Crystals that contain zirconium: formation energy, mean nearest-neighbour distance and density

Values of formation energy, mean nearest-neighbour distance and density for 20 crystals that contain zirconium follow. They were calculated with LDA in SIESTA.

| crystal | structure | formation energy (eV/atom) | mean nearest-neighbour distance (Å) | density (g/cm³) |
|---|---|---|---|---|
| Zr3Ge2Sn3C4 | P3m1 | 0.2524 | 2.2448 | 6.03 |
| ZrGe3Sn4 | P3m1 | 0.2192 | 2.6402 | 5.50 |
| Zr2Ta | P3m1 | 0.1297 | 2.8785 | 10.18 |
| ZrZnAg2 | Heusler | -0.1742 | 2.7784 | 9.36 |
| Zr2AlIn2CdNi4 | Amm2 | -0.2984 | 2.5374 | 8.31 |
| ZrSi | NiAs type | -0.5248 | 2.7084 | 5.04 |
| ZrSi | Cmmm | -0.6512 | 2.7185 | 5.74 |
| ZrSi2 | Fddd | -0.6588 | 2.6317 | 5.10 |
| ZrTaAlC | P-6m2 | -0.6788 | 2.3643 | 8.57 |
| Zr3HfSe8 | C2/m | -1.1335 | 2.6461 | 7.09 |
| ZrHf2TiS8 | P2/m | -1.7499 | 2.4729 | 5.23 |
| ZrHf3S8 | P2/m | -1.8222 | 2.5128 | 5.92 |
| ZrCdSeO2 | P4/mmm | -1.9944 | 2.3151 | 5.93 |
| CaZrN2 | R-3m | -2.1801 | 2.2874 | 5.18 |
| Zr5NbN6 | C2/m | -2.3083 | 2.2381 | 7.66 |
| PbZrO3 | R3m | -2.8756 | 2.1072 | 8.12 |
| ZrWO4 | P4/mmm | -2.9968 | 2.1201 | 9.29 |
| ZrHfNbMoO8 | P2 | -3.2079 | 2.0077 | 6.15 |
| ZrTiO4 | P2_1 | -3.8001 | 1.9812 | 5.48 |
| BaCaZr2O6 | Pmm2 | -3.8095 | 2.1432 | 5.41 |

At 0.2524 eV/atom, the formation energy of Zr3Ge2Sn3C4 is the highest formation energy in the table. At -3.8095 eV/atom, that of BaCaZr2O6 is the lowest formation energy. Formation energy and mean nearest-neighbour distance tend to rise together. Zr3Ge2Sn3C4 is an exception: its formation energy is higher than that of Zr3HfSe8 (0.2524 eV/atom against -1.1335 eV/atom), yet its mean nearest-neighbour distance is smaller (2.2448 Å against 2.6461 Å).